# Crystals that contain calcium and their density, band gap and mean nearest-neighbour distance

Below you will find 10 crystals that contain calcium. Their density, band gap and mean nearest-neighbour distance were computed with LDA in Quantum ESPRESSO.

```json
[
  {"crystal": "CaBrCl", "structure": "Cmmm", "density (g/cm³)": 3.013, "band gap (eV)": 4.56, "mean nearest-neighbour distance (Å)": 2.7180},
  {"crystal": "SrCaC2O6", "structure": "R-3", "density (g/cm³)": 3.279, "band gap (eV)": 4.94, "mean nearest-neighbour distance (Å)": 1.5050},
  {"crystal": "CaMgF4", "structure": "P4/mmm", "density (g/cm³)": 3.503, "band gap (eV)": 6.33, "mean nearest-neighbour distance (Å)": 2.1778},
  {"crystal": "CaBe3O8", "structure": "R-3", "density (g/cm³)": 3.617, "band gap (eV)": 1.94, "mean nearest-neighbour distance (Å)": 1.6163},
  {"crystal": "CaCdAsCl", "structure": "P-6m2", "density (g/cm³)": 4.100, "band gap (eV)": 0.00, "mean nearest-neighbour distance (Å)": 2.6381},
  {"crystal": "CaGeN2", "structure": "I-42d", "density (g/cm³)": 4.630, "band gap (eV)": 2.97, "mean nearest-neighbour distance (Å)": 1.9861},
  {"crystal": "Ba2SrCaTi4O12", "structure": "I4/mmm", "density (g/cm³)": 5.576, "band gap (eV)": 1.85, "mean nearest-neighbour distance (Å)": 2.0858},
  {"crystal": "CaCd2As2", "structure": "P-3m1", "density (g/cm³)": 6.086, "band gap (eV)": 0.25, "mean nearest-neighbour distance (Å)": 2.7293},
  {"crystal": "Ca2TaSnO6", "structure": "P4/mmm", "density (g/cm³)": 6.286, "band gap (eV)": 0.00, "mean nearest-neighbour distance (Å)": 2.1398},
  {"crystal": "CaAu2Se4", "structure": "I4_1/a", "density (g/cm³)": 7.870, "band gap (eV)": 0.24, "mean nearest-neighbour distance (Å)": 2.5255}
]
```

CaAu2Se4 comes out on top in density, at 7.870 g/cm³, while CaBrCl sits at the bottom with 3.013 g/cm³. On the whole, a larger band gap goes with a lower density in this table. Expect some exceptions. Not every pair follows this. For CaCd2As2 the band gap is 0.25 eV and the density is 6.086 g/cm³. For CaCdAsCl they are 0.00 eV and 4.100 g/cm³. So the larger band gap here comes with the higher density. CaMgF4 is also an exception when compared with CaBrCl. Its band gap is larger, 6.33 eV compared with 4.56 eV, while its density is higher, 3.503 g/cm³ compared with 3.013 g/cm³.

Compared with measurements, band gaps from LDA are usually too small. LDA usually gives volumes slightly smaller than measured ones, and so densities slightly too high.